The table below gives the density, minimum optical phonon frequency, transverse speed of sound and Poisson's ratio for 13 crystals of space group P-6m2. All numbers come from PET-OMAD-S calculations run in UPET.

```
crystal     density (g/cm³)  min. optical phonon at Γ (cm⁻¹)  transverse speed of sound (km/s)  Poisson's ratio
Mo2SiC                7.878                           198.15                              4.26            0.263
Sc5GaN6               4.091                           125.59                              4.25            0.306
Zr2HfN3               9.615                            71.45                              3.92            0.238
ZrTiSi2               4.636                           208.60                              3.77            0.273
HfNbN2               11.420                           137.20                              3.48            0.278
TaNb5As6              8.855                            62.54                              3.16            0.260
Zr4AlGe               6.632                           100.51                              2.89            0.279
Na2ZrWS4              5.146                            41.27                              2.64            0.275
NiCu3                 9.387                            80.05                              2.56            0.336
Cd3Sn3B2C2            7.018                           -54.80                              2.13            0.337
InCuAg2               9.633                            66.38                              1.83            0.348
GaIr2Bi              14.704                            84.47                              1.70            0.368
Pd2BiAs              10.502                            83.40                              1.05            0.452
```

Crystals with a higher transverse speed of sound tend to have a lower Poisson's ratio. This is a general trend and not a strict rule. One exception can be seen when Sc5GaN6 is compared with TaNb5As6. Sc5GaN6 has the higher transverse speed of sound, 4.25 km/s against 3.16 km/s. But its Poisson's ratio is higher, 0.306 against 0.260. The mean transverse speed of sound differs between two groups. It is 3.88 km/s for the 3 crystals that contain nitrogen. It is 2.60 km/s for the others. The table lists the phonon frequencies. Imaginary frequencies are written in it as negative values. Such a frequency shows that the structure is not stable in this form.